Computed ionisation energy, minimum direct gap and electron affinity for a set of films that contain boron

Using PBE calculations run in GPAW, the ionisation energy, minimum direct gap and electron affinity were determined for 14 films that contain boron. The results are shown below.

| crystal | crystal structure | film | ionisation energy (eV) | minimum direct gap (eV) | electron affinity (eV) |
|---|---|---|---|---|---|
| KBH4(110) | F-43m | 9.4 Å | 6.5 | 5.289 | 1.23 |
| Cs3Na6B3Se2O7(100) | – | 9 Å, Se at the surface | 3.3 | 1.849 | 1.68 |
| AlB2N3(010) | Cm | 7.9 Å | 5.1 | 2.366 | 2.73 |
| CsBSe3(001) | P2_1/c | 6.1 Å | 4.5 | 1.571 | 2.94 |
| Al5B5As2N8(11-20) | – | 7 Å, As at the surface | 5.2 | 1.625 | 3.80 |
| B2SbAs(11-20) | R3m | 3.6 Å | 5.0 | 1.502 | 3.82 |
| AlB2P3(110) | Cmc2_1 | 10.3 Å | 5.1 | 1.701 | 3.95 |
| B2AsN(010) | Cm | 4.2 Å | 4.5 | 0.815 | 4.05 |
| InB2Sb3(100) | Imm2 | 7.9 Å | 4.4 | 0.349 | 4.12 |
| Al2B3As5(100) | C2 | 4.1 Å | 4.5 | 0.252 | 4.28 |
| Al5B5Sb2As8(11-20) | – | 9 Å, Sb at the surface | 4.7 | 0.787 | 4.32 |
| Al5B5As8P2(11-20) | – | 9 Å, P at the surface | 5.0 | 0.800 | 4.58 |
| Ga3B2N5(110) | – | 8 Å, B at the surface | 6.0 | 1.395 | 4.96 |
| B6P(10-11) | R-3m | 9.5 Å | 5.8 | 0.304 | 5.53 |

On the whole, the minimum direct gap runs against the electron affinity, with crystals of larger electron affinity mostly showing a smaller minimum direct gap. The trend does not hold for every pair. For Ga3B2N5(110) the electron affinity is 4.96 eV, larger than the 4.12 eV of InB2Sb3(100), but the minimum direct gap of Ga3B2N5(110) is 1.395 eV, which is larger than the 0.349 eV found for InB2Sb3(100). Likewise, AlB2P3(110) does not follow the tendency when set beside CsBSe3(001). Its electron affinity of 3.95 eV is larger than the 2.94 eV of CsBSe3(001), while its minimum direct gap, at 1.701 eV, is larger than the 1.571 eV of CsBSe3(001). Among all entries, the largest minimum direct gap is found for KBH4(110) and the smallest minimum direct gap for Al2B3As5(100), with values of 5.289 eV and 0.252 eV respectively.